Calculations with MACE-MPA-0, run in MACE 0.3.16, supply the elastic constant C11, formation energy, elastic constant C12 and transverse speed of sound of the 8 crystals that contain gold in the table.

| crystal | C11 (GPa) | formation energy (eV/atom) | C12 (GPa) | transverse speed of sound (km/s) |
|---|---|---|---|---|
| Au2PtIr (P-6m2) | 329.05 | 0.2437 | 189.4 | 1.45 |
| In2NiCu2Au (P3m1) | 165.65 | −0.0359 | 94.8 | 1.46 |
| ScAuSn (half-Heusler) | 121.34 | −0.7546 | 62.8 | 2.01 |
| Mg2ZnCdAgAu (P-6m2) | 113.74 | −0.2256 | 76.1 | 1.54 |
| Sc2AgAu (Heusler) | 112.67 | −0.5578 | 61.1 | 2.11 |
| CuAu2Sn3 (P-6m2) | 89.13 | −0.1322 | 67.5 | 1.28 |
| TlAuP2 (R3m) | 81.99 | 0.2485 | 51.6 | 1.15 |
| InAuS2 (R-3m) | 69.42 | −0.3775 | 40.1 | 1.63 |

A higher formation energy usually goes with a lower transverse speed of sound, although the trend is not strict. Au2PtIr and CuAu2Sn3 run against this trend: Au2PtIr has the higher formation energy (0.2437 eV/atom against −0.1322 eV/atom), yet its transverse speed of sound is higher, 1.45 km/s against 1.28 km/s. TlAuP2 has the highest formation energy in the table, 0.2485 eV/atom, and ScAuSn the lowest, −0.7546 eV/atom.